Reading a table of crystals that contain vanadium: density, mean nearest-neighbour distance and minimum optical phonon frequency

The table below lists the density, mean nearest-neighbour distance and minimum optical phonon frequency of 11 crystals that contain vanadium, all calculated with MACE-MPA-0 in MACE.

| crystal | structure | density (g/cm³) | mean nearest-neighbour distance (Å) | min. optical phonon at Γ (cm⁻¹) |
|---|---|---|---|---|
| Ti3V2MoN6 | Pmm2 | 6.3 | 2.086 | −127.18 |
| HfTi2VO8 | Imm2 | 5.6 | 1.926 | −98.52 |
| Ta3Nb3V2N8 | P3m1 | 10.3 | 2.183 | 34.09 |
| V4GeSnC4 | Imm2 | 5.2 | 2.020 | 43.62 |
| VPt2Si3 | Pmc2_1 | 10.0 | 2.449 | 49.45 |
| VMoC2 | P4/mmm | 7.3 | 2.137 | 77.66 |
| V3AlC2 | P6_3/mmc | 5.2 | 2.132 | 80.14 |
| ZrHf2VN4 | Pmm2 | 10.2 | 2.209 | 82.50 |
| V4GaNi4Si3 | P-43m | 5.9 | 2.369 | 128.06 |
| TaV2 | cubic Laves | 10.3 | 2.668 | 130.95 |
| VAl3 | I4/mmm | 3.8 | 2.602 | 197.73 |

Crystals with a larger mean nearest-neighbour distance tend, on the whole, to have a higher minimum optical phonon frequency as well. Compare Ta3Nb3V2N8 with V3AlC2: Ta3Nb3V2N8 has the larger mean nearest-neighbour distance, 2.183 Å as against 2.132 Å, and yet its minimum optical phonon frequency (34.09 cm⁻¹) is lower than that of V3AlC2 (80.14 cm⁻¹). At one end of the range of minimum optical phonon frequencies stands VAl3, with 197.73 cm⁻¹. At the other end is Ti3V2MoN6, with −127.18 cm⁻¹. Before going further, check the phonon frequencies in the table for negative values. By convention these denote imaginary frequencies, which show that the structure is not stable as it stands.